Point defects in crystals that contain molybdenum and their maximum atomic spin moment and density of states near the Fermi level

For 11 point defects in crystals that contain molybdenum I have computed the maximum atomic spin moment and density of states near the Fermi level with LDA, using SIESTA 5.4.2. The results are collected in the table below. Before these calculations, I relaxed the structures with a different method, PBE+D3(BJ).

| crystal | crystal structure | defect | max. spin moment of an atom (μB) | DOS within 0.4 eV of the Fermi level (states/eV per atom) |
|---|---|---|---|---|
| TaMoS4 | P-3m1 | Cr-doped, cell of 36 atoms | 0.05 | 0.317 |
| VMoS4 | P-3m1 | 25% Al | 0.41 | 0.343 |
| VW2MoS8 | Pmm2 | Al-doped, cell of 24 atoms | 0.00 | 0.357 |
| VMoSeS3 | P3m1 | Bi-doped, cell of 24 atoms | 0.00 | 0.362 |
| VMoSe3S | P3m1 | Se vacancy (site 3 of 3), cell of 23 atoms | 0.69 | 0.425 |
| VMoTeS3 | P3m1 | Cr-doped, cell of 24 atoms | 0.00 | 0.463 |
| VMoSe2S2 | P3m1 | As-doped, cell of 24 atoms | 0.65 | 0.466 |
| NbMoSe2S2 | P-6m2 | Fe-doped, cell of 24 atoms | 1.12 | 0.509 |
| TaMoSe2S2 | P-6m2 | Fe-doped, −3% biaxial strain in the (0001) plane, cell of 24 atoms | 1.39 | 0.605 |
| VWMo2S8 | Pmm2 | Mo vacancy (site 2 of 2), cell of 23 atoms | 0.00 | 0.605 |
| TiMoTe2S2 | P-6m2 | Sb-doped, cell of 24 atoms | 0.00 | 0.621 |

I can see no clear relation between density of states near the Fermi level and maximum atomic spin moment in this table. Although the density of states near the Fermi level of Cr-doped VMoTeS3 (0.463 states/eV per atom) is close to that of As-doped VMoSe2S2 (0.466 states/eV per atom), their maximum atomic spin moments differ markedly, at 0.00 μB and 0.65 μB. The mean maximum atomic spin moment is 0.77 μB for the 5 crystals that contain selenium and 0.08 μB for all the others.